**Results for crystals of space group Pmma: Fermi velocity, lattice parameter b and lattice parameter a**

For 8 crystals of space group Pmma, we calculated Fermi velocity, lattice parameter b and lattice parameter a with LDA as implemented in GPAW 26.7.0, and the results are collected below.

```
crystal  mean Fermi velocity (×10⁵ m/s)  b (Å)  a (Å)
NbIr                               4.33  2.795  4.520
TaPt                               4.16  2.756  4.578
NbPt                               4.28  2.753  4.555
IrW                                6.02  2.736  4.408
IrMo                               5.84  2.726  4.377
PtW                                4.09  2.715  4.440
VPt                                3.40  2.648  4.319
CoPd                               2.67  2.619  4.185
```

The largest lattice parameter b in the table belongs to NbIr (2.795 Å), the smallest to CoPd (2.619 Å). If you compare crystals two at a time, the one with the larger lattice parameter b mostly also has the larger lattice parameter a. Look at NbIr and TaPt to see that the rule is not strict: NbIr has a larger lattice parameter b (2.795 Å against 2.756 Å), but a smaller lattice parameter a (4.520 Å against 4.578 Å). The 3 crystals that contain iridium have a mean lattice parameter b of 2.752 Å, and the others one of 2.698 Å. Look at VPt 2.648 Å, NbPt 2.753 Å, TaPt 2.756 Å: a single element moves down its group, and the lattice parameter b goes up every time.